Band gap and refractive index at 589 nm, crystals of space group P-3m1

This table gives 10 crystals of space group P-3m1 with their band gap and refractive index at 589 nm, calculated in VASP with PBEsol.

```
crystal	band gap (eV)	refractive index at 589 nm
Al7InAs8	0.000	3.6
LuYN2	0.000	2.9
Al7InP8	0.000	5.2
Mg4ZnHgO6	1.171	2.4
LaAl2BiO6	2.118	2.4
ZnCdC2N4	2.130	2.4
BaHfSb2O8	2.366	2.1
LaYAl2O6	3.450	2.1
Al7InN8	3.676	2.5
BaHfAs2O8	3.705	1.9
```

On the whole, refractive index at 589 nm runs against band gap: the larger the band gap, the lower the refractive index at 589 nm, with exceptions. Compare Al7InN8 and Mg4ZnHgO6. Al7InN8 has a larger band gap (3.676 eV vs 1.171 eV), but its refractive index at 589 nm is higher: 2.5 vs 2.4. Refractive index at 589 nm spans from 1.9 for BaHfAs2O8 to 5.2 for Al7InP8.

Band gaps from PBEsol are usually smaller than measured ones. These results do not tell whether every crystal here can be made, and some exist only on paper.